# Maximum atomic spin moments for crystals of space group R-3m

Here we look at 9 crystals of space group R-3m. Their maximum atomic spin moments were calculated with PBEsol, using FLEUR, and are collected in the table. These calculations start from structures that had already been relaxed with r2SCAN. No calculation is needed for the mean atomic mass, which is determined by the formula alone.

```
crystal,mean atomic mass (u),max. spin moment of an atom (μB)
Li3Fe3NiO8,25.00,3.55
Li3Fe3PtO8,34.10,3.89
CuCrO2,36.88,2.70
TiAl3Co3W,61.18,0.44
CrAuO2,70.24,2.69
FeCoRuGe,72.12,2.92
CoPd,82.68,1.93
Ru3Pb2Se2,125.08,0.35
CoIr,125.58,1.57
```

If we order the crystals by mean atomic mass, the maximum atomic spin moment mostly falls along the list. A case that runs against it is FeCoRuGe, whose mean atomic mass of 72.12 u exceeds the 61.18 u of TiAl3Co3W, while its maximum atomic spin moment of 2.92 μB is larger than the value for TiAl3Co3W, 0.44 μB. In this set, no crystal has a maximum atomic spin moment above that of Li3Fe3PtO8 (3.89 μB), and none has one below that of Ru3Pb2Se2 (0.35 μB).